Here we look at 8 crystals of space group Imm2. For each one, the table gives the estimated Vickers hardness and Poisson's ratio, calculated with PET-OMat-S using UPET.

| crystal | estimated Vickers hardness (GPa) | Poisson's ratio |
|---|---|---|
| Al3PN2 | 12 | 0.249 |
| Si9Sn | 8 | 0.226 |
| Ga3As2P | 6 | 0.235 |
| AlGa2In2P5 | 6 | 0.263 |
| Al5Sb4P | 5 | 0.257 |
| Ga4InSb2As3 | 4 | 0.255 |
| GaIn4Sb2P3 | 4 | 0.276 |
| GaIn4SbAs4 | 4 | 0.269 |

The crystal with the highest Poisson's ratio is GaIn4Sb2P3 (0.276), and the one with the lowest Poisson's ratio is Si9Sn (0.226). Comparing any two crystals in the table, the one with the higher Poisson's ratio will usually have the lower estimated Vickers hardness. This is a general pattern rather than a rule without exceptions. We can see an exception when we compare AlGa2In2P5 with Ga4InSb2As3. AlGa2In2P5 has the higher Poisson's ratio (0.263 against 0.255), and yet its estimated Vickers hardness of 6 GPa is higher than the 4 GPa of Ga4InSb2As3. It helps to compare groups. Among the 4 crystals that contain indium, the Poisson's ratio averages 0.266, whereas the remaining crystals average 0.242.